**Density, shear modulus, Debye temperature and volume per atom of crystals that contain tantalum**

The table below lists the density, shear modulus, Debye temperature and volume per atom of 11 crystals that contain tantalum. All values were calculated with PBE in the unnamed code.

```
crystal	structure	density (g/cm³)	shear modulus (GPa)	elastic Debye temperature (K)	volume per atom (Å³)
TaV2	cubic Laves	10.355	38.00	261.4	15.12
TaNbP2O10	P4mm	4.725	57.98	499.9	12.45
TaAlPb2O6	Amm2	9.487	58.41	355.8	12.57
Sc2TaNbO8	P2	5.717	67.84	503.4	11.90
Ta4As3P	C2	11.850	105.00	381.9	17.16
K2TaVO6	P4/mmm	5.524	120.21	667.6	12.21
Ta5W2C7	R-3m	14.625	195.81	544.1	11.00
TaN	NiAs type	15.076	214.24	565.3	10.74
TaNb3N4	Pmm2	9.777	237.06	729.0	10.95
TaNbN2	Pc	11.455	242.22	680.9	10.94
Ta3NbN4	C2	13.133	247.36	642.7	10.93
```

The shear modulus ranged from 38.00 GPa for TaV2 to 247.36 GPa for Ta3NbN4. The shear modulus and the Debye temperature tended to rise together: where the shear modulus was higher, the Debye temperature was usually higher as well. An exception to this tendency was TaN: its shear modulus was higher than that of K2TaVO6 (214.24 GPa against 120.21 GPa), yet its Debye temperature was lower (565.3 K against 667.6 K). The 4 crystals that contain nitrogen had a mean shear modulus of 235.22 GPa, against 91.89 GPa for the others.